### Table of crystals of space group P3m1 with mean nearest-neighbour distance and electronic permittivity

Below are mean nearest-neighbour distance and electronic permittivity for 7 crystals of space group P3m1. All numbers come from our own PBEsol calculations in VASP 6.6.1.

| crystal | mean nearest-neighbour distance (Å) | electronic relative permittivity |
|---|---|---|
| Zn6SeS5 | 2.328 | 6.256 |
| Mg6SeS5 | 2.454 | 4.230 |
| YAl3N4 | 1.929 | 5.758 |
| Mg3SeS2 | 2.465 | 4.338 |
| CsTiTlF6 | 2.113 | 2.733 |
| Zn3SeS2 | 2.337 | 6.526 |
| Mg3Te2Se | 2.683 | 5.385 |

Comparing the electronic permittivity with the mean nearest-neighbour distance across the table reveals no clear pattern. The electronic permittivity is highest for Zn3SeS2 (6.526) and lowest for CsTiTlF6 (2.733).